# Films with (11-20) faces that contain sulfur: surface energy, minimum direct gap and electron affinity

The surface energy, minimum direct gap and electron affinity of 10 films with (11-20) faces that contain sulfur are given in the table below. None of these values is measured: each was calculated with r2SCAN in VASP.

| crystal | crystal structure | film | surface energy (J/m²) | minimum direct gap (eV) | electron affinity (eV) |
|---|---|---|---|---|---|
| Hg2TeS(11-20) | R3m | 8.8 Å | 0.1 | 0.99 | 4.4 |
| GeSnSeS(11-20) | R3m | 8.0 Å | 0.2 | 1.33 | 3.8 |
| CdHgSeS(11-20) | R3m | 6.4 Å | 0.3 | 1.42 | 4.4 |
| Ga4CdAs4S(11-20) | R3m | 8.0 Å | 0.6 | 1.71 | 3.8 |
| Zn3Hg2SeS4(11-20) | R3m | 7.9 Å | 0.3 | 1.75 | 4.3 |
| ZnHgS2(11-20) | R3m | 5.9 Å | 0.4 | 1.90 | 4.2 |
| Cd5SeS4(11-20) | R3m | 6.2 Å | 0.5 | 2.10 | 3.9 |
| NaYbS2(11-20) | R-3m | 5.8 Å | 1.1 | 2.19 | 2.6 |
| ZnCdSeS(11-20) | R3m | 4.0 Å | 0.3 | 2.67 | 3.5 |
| MgS(11-20) | wurtzite | 10.1 Å | 0.7 | 4.07 | 2.6 |

Crystals whose electron affinity is larger mostly turn out to have a smaller minimum direct gap. One exception concerns Zn3Hg2SeS4(11-20) and GeSnSeS(11-20). The electron affinity is larger for Zn3Hg2SeS4(11-20) (4.3 eV) than for GeSnSeS(11-20) (3.8 eV), while the minimum direct gap of Zn3Hg2SeS4(11-20), at 1.75 eV, is larger than that of GeSnSeS(11-20), at 1.33 eV.